# Crystals of three elements and their calculated net spin moment per atom and formation energy

The table gives the net spin moment per atom and formation energy calculated for 11 crystals of three elements. The calculations were performed with VASP at the PBE+U level. The mean atomic mass was obtained from the formula and not from the calculations.

```
crystal            mean atomic mass (u)  net moment per atom (μB)  formation energy (eV/atom)
CaCoF5 (C2/c)                      27.7                     0.000                       −3.12
Mn3OF5 (C2/m)                      30.6                     1.556                       −2.76
V2TlO5 (Pmn2_1)                    48.3                     0.125                       −2.18
Na6VO5 (Cmcm)                      22.4                     0.083                       −1.83
CaNi4O6 (Cmcm)                     33.7                     0.545                       −1.49
Fe2PtO4 (Imma)                     53.0                     0.000                       −1.31
Eu5Sn2As6 (Pbam)                  111.3                     2.689                       −0.90
Gd2Ga8Rh (P4/mmm)                  88.7                     0.000                       −0.54
Eu3Zn7Ir4 (Immm)                  120.2                     1.521                       −0.27
EuNi4C (P6/mmm)                    66.5                     1.127                       −0.06
Gd3Y3Fe23 (R3m)                    69.8                     0.955                       −0.03
```

On the whole, crystals with a higher formation energy are found to have a higher mean atomic mass. An exception is found for EuNi4C and Eu5Sn2As6. The formation energy of EuNi4C is higher (−0.06 eV/atom against −0.90 eV/atom), yet its mean atomic mass is lower (66.5 u against 111.3 u). Among the crystals considered, Gd3Y3Fe23 has the highest formation energy, at −0.03 eV/atom, while the lowest formation energy, −3.12 eV/atom, is obtained for CaCoF5.